Listed here are 9 crystals that contain germanium together with their volume per atom, density and formation energy, each obtained from an r2SCAN calculation in the unnamed code.

```
crystal,structure,volume per atom (Å³),density (g/cm³),formation energy (eV/atom)
GeSn2Te3Se,Cm,30.501,6.003,-0.1721
MgCu2GeTe4,I-42m,28.446,5.359,-0.3362
Ge11Pb3,R3m,26.616,6.330,0.1629
TiNbSiGe,Cm,15.771,6.357,-0.4198
ZrNiSi2Ge2,C2,15.758,6.171,-0.0094
Si6GeSnO16,C2,14.915,2.857,-2.6509
WSiGe,F222,14.220,11.076,0.0863
NiPdSiGe,P2_1,14.198,7.773,-0.2601
Ta6AlGeC4,P-6m2,13.145,12.983,-0.6325
```

At 30.501 Å³, the volume per atom of GeSn2Te3Se is the largest listed here. The smallest value, 13.145 Å³, is that of Ta6AlGeC4. Taken as a whole, the table shows a tendency for the density to be lower in crystals whose volume per atom is larger. For Ge11Pb3 (volume per atom 26.616 Å³, density 6.330 g/cm³) and Si6GeSnO16 (volume per atom 14.915 Å³, density 2.857 g/cm³), the tendency fails: the larger volume per atom belongs to Ge11Pb3, yet its density is higher. The higher density of Ge11Pb3 compared with Si6GeSnO16 comes from its mean atomic mass, 101 u against 26 u. This outweighs the larger volume per atom of Ge11Pb3, since density is simply mean atomic mass over volume per atom.